Listed below are 8 films that contain iodine together with their ionisation energy and band gap. These values were obtained from calculations with LDA performed in CP2K. Before these calculations, the structures were relaxed with PBE.

```
crystal          crystal structure    film  ionisation energy (eV)  band gap (eV)
Cs2SnI6(111)                 Fm-3m  13.9 Å                   5.918           0.26
Bi4AsTe4I(010)                C2/m   8.7 Å                   5.134           0.30
NaAlAsI(110)                  Fmmm  11.7 Å                   4.405           0.56
Cu2HgI4(101)                 I-42m  11.1 Å                   5.434           0.93
Cs6IClO2(11-20)              P-6m2  16.2 Å                   2.416           1.00
Tl3ICl2(11-20)               P-6m2   6.9 Å                   5.665           2.28
KIO4(001)                   I4_1/a   9.7 Å                   7.889           2.63
CsTlICl(110)                  P4mm  10.6 Å                   5.244           2.78
```

- Of the crystals in the table, KIO4(001) had the highest ionisation energy, at 7.889 eV, and Cs6IClO2(11-20) the lowest, at 2.416 eV.
- For these crystals, the ionisation energy was not a useful guide to the band gap, as the two showed no clear relation.
- Separating the 3 crystals that contain chlorine from the others gave a mean ionisation energy of 4.442 eV for the former and 5.756 eV for the latter.